Density, band gap and volume per atom across a set of crystals that contain oxygen

Each row of the table is one of 10 crystals that contain oxygen, and the columns give the density, band gap and volume per atom. These values were obtained by calculation with optB88-vdW in SIESTA 5.4.2.

```
crystal,structure,density (g/cm³),band gap (eV),volume per atom (Å³)
TiO2,I4_1/amd,3.8,2.0,11.61
La2CuO4,I4/mmm,6.6,0.0,14.55
Zr3N2O3,Cmcm,5.0,2.7,14.56
Li5TaO5,C2/m,4.5,3.7,9.99
BaSrZr2O6,Fm-3m,5.7,3.2,14.79
SrZr2PbO6,P4/mmm,6.5,3.0,14.60
Mg2SiO4,spinel,3.5,4.8,9.66
Ba2HfPbO6,Fm-3m,8.1,1.7,15.59
Y2CN2O2,P-3m1,4.2,4.0,14.08
Y2O3,P-3m1,5.5,4.1,13.71
```

- Scanning the volume per atom column, you will find the largest value for Ba2HfPbO6, at 15.59 Å³, and the smallest for Mg2SiO4, at 9.66 Å³.
- A crystal with a larger volume per atom will, more often than not, also have a higher density.
- The trend breaks for BaSrZr2O6 and La2CuO4: BaSrZr2O6 has a larger volume per atom (14.79 Å³, against 14.55 Å³ for La2CuO4), but the density of BaSrZr2O6 is lower, at 5.7 g/cm³ against 6.6 g/cm³.
- The density of a crystal follows from two numbers: the mean atomic mass and the volume per atom. Dividing the first, in u, by the second, in Å³, and multiplying by 1.6605 gives g/cm³.